### Crystals that contain germanium: longitudinal speed of sound and transverse speed of sound

The table below lists the longitudinal speed of sound and transverse speed of sound of 8 crystals that contain germanium, all calculated with PET-MAD-S 1.6 in UPET 0.3.1.

```
crystal,structure,longitudinal speed of sound (km/s),transverse speed of sound (km/s)
SiGe18Pb,Pm,4.4,2.5
KGeI3,cubic perovskite,2.9,1.7
GePb3C2,P2_1,3.5,2.0
Si9Ge2PbC12,P3m1,9.4,5.9
SiGe4Sn,P3m1,4.6,2.6
MoGePbO6,P312,4.9,2.5
Si4Ge5Sn,I-4m2,5.4,3.1
HfGeN2,C2/m,5.1,3.1
```

Transverse speed of sound and longitudinal speed of sound broadly go together here: a higher transverse speed of sound usually comes with a higher longitudinal speed of sound. SiGe4Sn goes against this: its transverse speed of sound is higher than that of MoGePbO6 (2.6 km/s against 2.5 km/s), yet its longitudinal speed of sound is lower (4.6 km/s against 4.9 km/s). Of the crystals listed, Si9Ge2PbC12 has the highest longitudinal speed of sound, at 9.4 km/s, whilst KGeI3 has the lowest, at 2.9 km/s. Averaged over the 4 crystals that contain silicon, the longitudinal speed of sound is 6.0 km/s. For the remainder the average is 4.1 km/s.